Calculated degree of spin polarisation near the Fermi level, mean nearest-neighbour distance and maximum atomic spin moment of crystals that contain rhodium

For 8 crystals that contain rhodium, the degree of spin polarisation near the Fermi level, mean nearest-neighbour distance and maximum atomic spin moment were calculated with r2SCAN using VASP, and the results are given below. The column of mean atomic mass is derived from the formula alone and involves no calculation.

```
crystal	degree of spin polarisation (%)	mean nearest-neighbour distance (Å)	mean atomic mass (u)	max. spin moment of an atom (μB)
Al2CoRh (P4/mmm)	48	2.4962	54.0	0.587
Al4CoPtRh2 (Cmmm)	41	2.5408	71.0	1.211
MnRhAs (P-62m)	23	2.5332	77.6	3.958
CoRhAs (P-62m)	36	2.4151	78.9	1.628
CoRh (P-3m1)	31	2.5388	80.9	2.048
VRh2Sn (I4/mmm)	59	2.7347	93.9	1.711
GdRh3B (Pm-3m)	18	2.2729	95.4	6.838
NiPt2Rh (P3m1)	39	2.6014	137.9	1.127
```

VRh2Sn has the highest degree of spin polarisation near the Fermi level, 59 %, while GdRh3B has the lowest, 18 %. A higher degree of spin polarisation near the Fermi level is, as a rule, accompanied by a smaller maximum atomic spin moment. VRh2Sn departs from this pattern relative to NiPt2Rh. Its degree of spin polarisation near the Fermi level is higher, 59 % against 39 %, while its maximum atomic spin moment is larger, 1.711 μB against 1.127 μB.